The table below lists the Fermi velocities of 13 crystals of two elements, calculated with LDA in Elk. These calculations were performed on structures relaxed earlier with r2SCAN. Only the mean atomic mass is taken directly from the formula rather than from the calculations.

| crystal | mean atomic mass (u) | mean Fermi velocity (×10⁵ m/s) |
|---|---|---|
| NiSb (rock salt) | 90.2 | 8.752 |
| ZrNi (Cmcm) | 75.0 | 3.138 |
| In2Pb (antifluorite) | 145.6 | 6.805 |
| TaGe (P6_3/mmc) | 126.8 | 4.120 |
| ZrZn (CsCl type) | 78.3 | 3.254 |
| PbH2 (fluorite) | 69.7 | 7.149 |
| ZrSi (Cmcm) | 59.7 | 4.844 |
| AlSb (I-4m2) | 74.4 | 11.293 |
| RuW (Cmmm) | 142.5 | 4.722 |
| NbW3 (Cu3Au type) | 161.1 | 3.468 |
| In2Ge (antifluorite) | 100.8 | 8.644 |
| In2Si (antifluorite) | 85.9 | 8.997 |
| Zr3Cu (Cu3Au type) | 84.3 | 2.904 |

The Fermi velocity ranges from 2.904 ×10⁵ m/s for Zr3Cu to 11.293 ×10⁵ m/s for AlSb. No clear relation between the mean atomic mass and the Fermi velocity is apparent in these data.